Data brief: surface energy, ionisation energy, band gap and electron affinity of films with (11-20) faces that contain phosphorus

This brief covers 15 films with (11-20) faces that contain phosphorus. Their surface energy, ionisation energy, band gap and electron affinity were calculated with PBEsol, run in VASP.

```
crystal             crystal structure    film  surface energy (J/m²)  ionisation energy (eV)  band gap (eV)  electron affinity (eV)
Al2GaP3(11-20)                   P3m1   9.7 Å                  0.960                     5.6           0.88                     4.7
AlGa2P3(11-20)                   P3m1   7.7 Å                  0.905                     5.5           1.18                     4.3
AlGa2As2P(11-20)                 P3m1   5.9 Å                  0.820                     5.3           0.24                     5.0
GaP(11-20)                   wurtzite  11.5 Å                  0.783                     5.4           1.42                     4.0
Al4GaAs2P3(11-20)                 R3m   3.9 Å                  0.718                     5.8           1.94                     3.8
Ga3In2As4P(11-20)                 R3m   6.1 Å                  0.661                     5.0           0.31                     4.7
AlGa3As2P2(11-20)                 R3m   3.9 Å                  0.637                     5.5           1.71                     3.8
AlInSbP(11-20)                    R3m   8.5 Å                  0.602                     5.1           1.00                     4.1
Al4GaSb3P2(11-20)                 R3m   8.3 Å                  0.581                     5.0           0.74                     4.3
Ga2PN(11-20)                      R3m   7.0 Å                  0.562                     5.3           1.01                     4.3
In5SbP4(11-20)                    R3m   8.5 Å                  0.545                     5.0           1.08                     3.9
Ga2In3As2P3(11-20)                R3m   4.1 Å                  0.519                     5.3           1.65                     3.7
GaTlAsP(11-20)                   P3m1   6.1 Å                  0.415                     5.2           0.43                     4.7
GeSnPCl(11-20)                    R3m   5.9 Å                  0.407                     4.8           0.35                     4.5
Ga2InSbP2(11-20)                 P3m1   8.1 Å                  0.405                     4.9           0.81                     4.1
```

The highest surface energy belongs to Al2GaP3(11-20) and the lowest surface energy to Ga2InSbP2(11-20). Where the surface energy is higher, the ionisation energy is mostly higher too. For Ga3In2As4P(11-20) and Ga2In3As2P3(11-20) the order is different: Ga3In2As4P(11-20) has the higher surface energy (0.661 J/m² versus 0.519 J/m²), while its ionisation energy (5.0 eV) is lower than that of Ga2In3As2P3(11-20) (5.3 eV).